Here 6 crystals of space group P4_2/mnm appear with their band gap, volume per atom, maximum zone-centre phonon frequency without LO shift and density, each computed with HSE06 using the unnamed code.

```
crystal  band gap (eV)  volume per atom (Å³)  max. phonon at Γ, no LO shift (cm⁻¹)  density (g/cm³)
BeO                9.2                   7.1                                  1000             2.94
TiO2               3.4                  10.3                                   829             4.29
ZrO2               5.2                  12.8                                   787             5.35
TaO2               0.0                  11.7                                   706            10.10
MoO2               0.0                  11.3                                   588             6.28
TiSe2              0.0                  22.5                                   331             5.06
```

TiSe2 has the largest volume per atom in the table, 22.5 Å³, and BeO the smallest, 7.1 Å³. In most pairs of crystals, the one with the larger volume per atom has the lower maximum zone-centre phonon frequency without LO shift. ZrO2 and MoO2 go against this tendency: ZrO2 has the larger volume per atom (12.8 Å³ against 11.3 Å³), yet its maximum zone-centre phonon frequency without LO shift is higher (787 cm⁻¹ against 588 cm⁻¹).